**Calculated values for crystals that contain indium: volume per atom and formation energy**

Each of the 9 crystals that contain indium in the table has been treated with PBE+rVV10L in VASP, and the volume per atom and formation energy given there are the results of these calculations.

| crystal | structure | volume per atom (Å³) | formation energy (eV/atom) |
|---|---|---|---|
| InPt3 | Cu3Au type | 16.397 | -0.365 |
| Ti3InN4 | Pm-3m | 10.463 | -1.070 |
| InP3 | R-3m | 20.273 | -0.094 |
| YGaInN3 | P3m1 | 12.400 | -0.504 |
| In2SbAs | R3m | 32.460 | -0.106 |
| In2SbAs | P4mm | 26.204 | -0.002 |
| GaInSb2 | C222 | 25.770 | 0.004 |
| InBSbP | R3m | 22.068 | 0.131 |
| YAlInN3 | P3m1 | 11.986 | -0.803 |

Crystals with a larger volume per atom tend to have a higher formation energy as well. A comparison of In2SbAs (R3m) with InBSbP runs the other way. With 32.460 Å³ against 22.068 Å³, the volume per atom of In2SbAs (R3m) is larger, while its formation energy, -0.106 eV/atom against 0.131 eV/atom, is lower.